# Films with (010) faces: density of states near the Fermi level and surface energy

Calculations with PBEsol in the unnamed plane-wave code gave density of states near the Fermi level and surface energy for 14 films with (010) faces, as tabulated below.

<table>
<tr><th>crystal</th><th>crystal structure</th><th>film</th><th>DOS within 0.2 eV of the Fermi level (states/eV per atom)</th><th>surface energy (J/m²)</th></tr>
<tr><td>TiVSi4(010)</td><td>Amm2</td><td>3.5 Å</td><td>1.216</td><td>2.30</td></tr>
<tr><td>FeCo(010)</td><td>Imma</td><td>4.0 Å</td><td>0.920</td><td>2.63</td></tr>
<tr><td>PtGe(010)</td><td>Pnma</td><td>9.2 Å</td><td>0.452</td><td>1.42</td></tr>
<tr><td>Cu2SnTe3(010)</td><td>Imm2</td><td>12.9 Å</td><td>0.090</td><td>0.35</td></tr>
<tr><td>ThReB4(010)</td><td>Cmmm</td><td>4.8 Å</td><td>0.783</td><td>2.69</td></tr>
<tr><td>GaInSb2(010)</td><td>Cm</td><td>11.3 Å</td><td>0.350</td><td>0.38</td></tr>
<tr><td>TiSi(010)</td><td>Pnma</td><td>10.9 Å</td><td>0.554</td><td>2.19</td></tr>
<tr><td>HfTiN(010)</td><td>Cmmm</td><td>3.7 Å</td><td>0.982</td><td>2.72</td></tr>
<tr><td>Nb2Te3(010)</td><td>C2/m</td><td>5.5 Å</td><td>0.587</td><td>0.92</td></tr>
<tr><td>Zr2SiC(010)</td><td>Pmc2_1</td><td>10.1 Å</td><td>0.473</td><td>2.23</td></tr>
<tr><td>Ag2Te(010)</td><td>P2_1/c</td><td>8.8 Å</td><td>0.096</td><td>0.33</td></tr>
<tr><td>ZrHfTiN3(010)</td><td>Imm2</td><td>8.9 Å</td><td>0.454</td><td>1.60</td></tr>
<tr><td>HfTaNbC3(010)</td><td>Imm2</td><td>9.0 Å</td><td>0.236</td><td>1.75</td></tr>
<tr><td>Ti2SiC(010)</td><td>Pmc2_1</td><td>4.7 Å</td><td>0.880</td><td>2.34</td></tr>
</table>

Density of states near the Fermi level generally follows surface energy: crystals whose surface energy is higher mostly have a higher density of states near the Fermi level. Compare ThReB4(010) and TiVSi4(010): ThReB4(010) has the higher surface energy (2.69 J/m², 2.30 J/m²), yet its density of states near the Fermi level of 0.783 states/eV per atom is lower than that of TiVSi4(010), 1.216 states/eV per atom.

HfTaNbC3(010) and Nb2Te3(010) also break the tendency. HfTaNbC3(010) has the higher surface energy of the two, 1.75 J/m² against 0.92 J/m², but its density of states near the Fermi level of 0.236 states/eV per atom is lower than the 0.587 states/eV per atom of Nb2Te3(010). The 3 crystals that contain tellurium have a mean density of states near the Fermi level of 0.258 states/eV per atom. The others average 0.664 states/eV per atom. TiVSi4(010) has the highest density of states near the Fermi level, 1.216 states/eV per atom, and Cu2SnTe3(010) the lowest, 0.090 states/eV per atom.